Crystals that contain rhodium: mean nearest-neighbour distance and density

The table gives mean nearest-neighbour distance and density for 11 crystals that contain rhodium, calculated with PET-OMat-S in UPET. Unlike the other columns, mean atomic mass is taken from the formula, not calculated.

```json
[
  {"crystal": "NiRhPb4 (I422)", "mean atomic mass (u)": 165.1, "mean nearest-neighbour distance (Å)": 2.919, "density (g/cm³)": 12.1},
  {"crystal": "VRh2Sn (Heusler)", "mean atomic mass (u)": 93.9, "mean nearest-neighbour distance (Å)": 2.728, "density (g/cm³)": 10.0},
  {"crystal": "RhGe (CsCl type)", "mean atomic mass (u)": 87.8, "mean nearest-neighbour distance (Å)": 2.667, "density (g/cm³)": 10.0},
  {"crystal": "V2CrRh5 (Amm2)", "mean atomic mass (u)": 83.6, "mean nearest-neighbour distance (Å)": 2.636, "density (g/cm³)": 10.2},
  {"crystal": "Sc2FeCoRh2 (C2/m)", "mean atomic mass (u)": 68.4, "mean nearest-neighbour distance (Å)": 2.575, "density (g/cm³)": 7.4},
  {"crystal": "Co4NiRh (P3m1)", "mean atomic mass (u)": 66.2, "mean nearest-neighbour distance (Å)": 2.488, "density (g/cm³)": 9.5},
  {"crystal": "Co4Ni2Rh (R3m)", "mean atomic mass (u)": 65.1, "mean nearest-neighbour distance (Å)": 2.480, "density (g/cm³)": 9.5},
  {"crystal": "Al3RhRu2 (Pmmm)", "mean atomic mass (u)": 64.3, "mean nearest-neighbour distance (Å)": 2.591, "density (g/cm³)": 7.9},
  {"crystal": "CaRh2P2 (I4/mmm)", "mean atomic mass (u)": 61.6, "mean nearest-neighbour distance (Å)": 2.480, "density (g/cm³)": 6.5},
  {"crystal": "Al6Co2RhRu3 (Cm)", "mean atomic mass (u)": 57.2, "mean nearest-neighbour distance (Å)": 2.529, "density (g/cm³)": 7.3},
  {"crystal": "Al5Co2Rh3 (C2/m)", "mean atomic mass (u)": 56.2, "mean nearest-neighbour distance (Å)": 2.514, "density (g/cm³)": 7.3}
]
```

Crystals with a higher mean atomic mass mostly have a larger mean nearest-neighbour distance as well. An exception is Co4Ni2Rh. Its mean atomic mass, 65.1 u, is higher than that of Al6Co2RhRu3, 57.2 u, but its mean nearest-neighbour distance, 2.480 Å, is smaller than the 2.529 Å of Al6Co2RhRu3. Mean nearest-neighbour distance values of 2.488 Å for Co4NiRh and 2.591 Å for Al3RhRu2 give another exception: the mean nearest-neighbour distance of Co4NiRh is smaller, although its mean atomic mass is higher (66.2 u against 64.3 u).